### Calculated exciton binding energy, refractive index at 589 nm with excitons and energy of the first bright exciton of crystals that contain germanium

What follows are 10 crystals that contain germanium with their exciton binding energy, refractive index at 589 nm with excitons and energy of the first bright exciton. Every value comes from our own HSE06+BSE calculations in VASP. The crystal structures were relaxed beforehand with r2SCAN, not with the method used for these values.

```
crystal           binding energy of the lowest direct exciton (eV)  refractive index at 589 nm, with excitons  first bright exciton (eV)
HfGeO4 (I4_1/a)                                                0.4                                       2.11                      5.883
ZrGeO4 (I4_1/a)                                                0.5                                       2.19                      5.434
Ba2GeO4 (I4/mmm)                                               0.6                                       2.12                      4.047
Zr2GeSnO8 (I-4)                                                0.6                                       2.22                      4.921
Zr2TiGeO8 (I-4)                                                0.7                                       2.32                      4.465
SrGa2Ge2O8 (P-3)                                               0.8                                       1.77                      4.298
Zr2SiGeO8 (I-4)                                                0.8                                       2.15                      5.328
SrAlGaGe2O8 (P3)                                               0.8                                       1.74                      4.555
Sc2Ge2O7 (C2/m)                                                0.9                                       1.96                      5.501
SrAl2Ge2O8 (P-3)                                               0.9                                       1.70                      4.910
```

Do not look for a trend between the energy of the first bright exciton and the exciton binding energy here, because the table does not show one. Although ZrGeO4 and Sc2Ge2O7 are close in energy of the first bright exciton (5.434 eV and 5.501 eV), they are well apart in exciton binding energy (0.5 eV and 0.9 eV).